Results for crystals that contain chromium: net spin moment per atom and density of states near the Fermi level

This section reports calculated values of the net spin moment per atom and density of states near the Fermi level for 6 crystals that contain chromium. All calculations were carried out in SIESTA at the PBE level. The crystal structures had been relaxed with PBEsol beforehand.

| crystal | structure | net moment per atom (μB) | DOS within 0.2 eV of the Fermi level (states/eV per atom) |
|---|---|---|---|
| CrMoSi2S2 | P2/m | 0.18 | 0.62 |
| HfNbCrN3 | P3m1 | 0.38 | 0.34 |
| CrWCN | I-4m2 | 0.52 | 0.61 |
| CrGaF5 | Immm | 0.57 | 0.16 |
| CrSn2 | P6_222 | 0.88 | 0.66 |
| Cr3Te2Se | P-6m2 | 1.99 | 0.36 |

Comparing the columns for net spin moment per atom and density of states near the Fermi level reveals no consistent trend. Of all crystals listed, Cr3Te2Se shows the largest net spin moment per atom (1.99 μB). At the other end of the range stands CrMoSi2S2, with 0.18 μB.

The results say nothing about whether every crystal listed can be produced. Some of them are known only from calculations.